### Minimum direct gap and effective hole mass in a set of crystals of four elements

This brief collects calculated values of minimum direct gap and effective hole mass for 18 crystals of four elements. All calculations were done with revTPSS in VASP.

```
crystal,minimum direct gap (eV),hole mass (mₑ)
Cd3TeSeS (Imm2),0.7,0.20
CdPb4Te4Se (R3m),0.8,0.25
Sr2NbSbO6 (I4/m),0.9,0.28
ZrTiPb2O6 (P4/mmm),1.7,0.44
BaTi2PbO6 (Amm2),1.7,0.61
YScB2S6 (R-3),2.2,0.62
HgPb4Te4Se (R3m),0.8,0.76
BaZr2PbO6 (Amm2),3.4,0.80
ZrSnPb2O6 (R3m),2.9,0.85
BaSrZr2O6 (R3m),3.3,1.23
MgCdSnO3 (Pmm2),0.9,1.34
ZrHf2TiO8 (I-42m),3.6,1.54
HfSi2GeO8 (Pmmm),1.8,1.65
Hf2SiGeO8 (Imm2),2.4,1.68
KScHf2O6 (Amm2),3.8,1.75
KScZr2O6 (Amm2),3.9,1.80
LuAlGa2O6 (R3),3.5,1.90
ZrGe2SnO6 (R3m),2.8,2.02
```

On the whole, the effective hole mass and the minimum direct gap rise together: a larger effective hole mass mostly goes with a larger minimum direct gap. Compare HfSi2GeO8 with BaZr2PbO6: the effective hole mass is 1.65 mₑ for HfSi2GeO8 and 0.80 mₑ for BaZr2PbO6, so HfSi2GeO8 has the larger effective hole mass. Its minimum direct gap, however, is smaller, 1.8 eV against 3.4 eV. The largest minimum direct gap in the table belongs to KScZr2O6, at 3.9 eV, and the smallest to Cd3TeSeS, at 0.7 eV.